## Elastic constant C13, volume per atom and elastic constant C12 across crystals that contain niobium

This table holds calculated values of the elastic constant C13, volume per atom and elastic constant C12 for 18 crystals that contain niobium. The calculations were done in SevenNet at the SevenNet-0 level.

| crystal | structure | C13 (GPa) | volume per atom (Å³) | C12 (GPa) |
|---|---|---|---|---|
| NaNb2AgO6 | R3 | 70.48 | 12.73 | 86 |
| KLiNb2O6 | R3 | 25.24 | 13.15 | 53 |
| Na2TaNbO6 | R-3 | 83.77 | 12.31 | 79 |
| NbSi2BiO8 | I-4m2 | 139.10 | 11.96 | 72 |
| Hf2Nb3N5 | I4/mmm | 195.39 | 11.38 | 256 |
| Nb2Au3 | I4/mmm | 177.87 | 17.91 | 179 |
| ZrNb3N4 | P-6m2 | 250.16 | 11.21 | 249 |
| NbCuWO6 | R3 | 76.20 | 12.37 | 117 |
| Ti3Nb3Bi2 | R32 | 99.33 | 19.13 | 96 |
| ZrNbO4 | P-4m2 | 60.00 | 11.41 | 184 |
| LaNbGe3 | P6_3/mmc | 61.90 | 21.04 | 85 |
| NbN | I4_1md | 195.22 | 11.08 | 215 |
| Sr2ScNbO6 | P4/mmm | 74.85 | 13.78 | 78 |
| ZrHfTa2Nb2V2C8 | R3m | 222.60 | 11.12 | 202 |
| Ba2NbBiO6 | P4/mmm | 55.90 | 16.35 | 66 |
| Ta2NbC3 | P-3m1 | 244.33 | 11.33 | 202 |
| Nb2SnO6 | P-3m1 | 88.80 | 11.91 | 130 |
| TiNbC | P3m1 | 102.77 | 13.70 | 115 |

For the volume per atom, the two extremes are LaNbGe3, at 21.04 Å³, and NbN, at 11.08 Å³. Crystals with a higher elastic constant C12 mostly have a smaller volume per atom, although this is a tendency rather than a strict rule. An exception appears with Nb2Au3 and NbSi2BiO8. The volume per atom of Nb2Au3 is larger (17.91 Å³, against 11.96 Å³ for NbSi2BiO8), even though Nb2Au3 has the higher elastic constant C12 (179 GPa, against 72 GPa). The elastic constant C12 of NaNb2AgO6 (86 GPa) is close to that of LaNbGe3 (85 GPa). Their volume per atom, however, is quite different, 12.73 Å³ for NaNb2AgO6 and 21.04 Å³ for LaNbGe3. If we separate out the 3 crystals that contain nitrogen, their volume per atom averages 11.22 Å³. For the rest, the average is 14.01 Å³.